## Crystals of space group P-43m that contain antimony: formation energy and lattice parameter a

The table below has 10 crystals of space group P-43m that contain antimony in it. The columns are formation energy and lattice parameter a. None of it is measured. It all comes from PET-MAD-S 1.6 runs in UPET.

| crystal | formation energy (eV/atom) | a (Å) |
|---|---|---|
| NaLuRhSb | -0.5283 | 6.9261 |
| Ga4BiSb3 | -0.1796 | 6.1945 |
| Li4Zn4Sb3P | -0.4751 | 6.1795 |
| AlGa3Sb4 | -0.2387 | 6.1507 |
| Mg3Sb2P4 | -0.1733 | 6.0843 |
| Mg3SbAsP4 | -0.1828 | 5.9718 |
| Ga4Sb3P | -0.2572 | 5.9652 |
| Al3SbAs4 | -0.2474 | 5.8701 |
| Al4SbP3 | -0.5463 | 5.6537 |
| Ga4SbP3 | -0.3842 | 5.6239 |

For the lattice parameter a, the two ends are NaLuRhSb at 6.9261 Å and Ga4SbP3 at 5.6239 Å. The formation energy doesn't tell you much about the lattice parameter a here. They aren't related in any clear way. Mean lattice parameter a: 5.9131 Å for the 6 crystals that contain phosphorus, 6.2853 Å for the others.